**Results for crystals that contain indium: maximum zone-centre phonon frequency without LO shift and mean nearest-neighbour distance**

This table holds calculated maximum zone-centre phonon frequency without LO shift and mean nearest-neighbour distance for 8 crystals that contain indium. The calculations were done in MACE 0.3.16 at the MACE-MPA-0+D3(BJ) level. Unlike the other columns, the mean atomic mass is taken from the formula, not from the calculations.

| crystal | max. phonon at Γ, no LO shift (cm⁻¹) | mean atomic mass (u) | mean nearest-neighbour distance (Å) |
|---|---|---|---|
| AlInCu2O4 (C2/m) | 674.96 | 42 | 1.90 |
| YInN2 (I4_1/amd) | 461.76 | 58 | 2.31 |
| GaInS3 (Cmc2_1) | 370.21 | 56 | 2.34 |
| In8Te3Se3S2 (P3m1) | 267.02 | 100 | 2.70 |
| GaInSe2 (R3m) | 257.56 | 86 | 2.57 |
| In4Te2SeS (Pm) | 254.92 | 103 | 2.66 |
| GaInTeSe (R3m) | 240.54 | 98 | 2.63 |
| In3BiTe5Se (Cm) | 143.80 | 127 | 2.91 |

There is a tendency for the mean atomic mass to be higher when the mean nearest-neighbour distance is larger. Compare GaInS3 with YInN2. The mean nearest-neighbour distance of GaInS3 is larger (2.34 Å against 2.31 Å), while its mean atomic mass is lower (56 u against 58 u), contrary to the tendency. Of the crystals in the table, In3BiTe5Se has the largest mean nearest-neighbour distance (2.91 Å) and AlInCu2O4 the smallest (1.90 Å).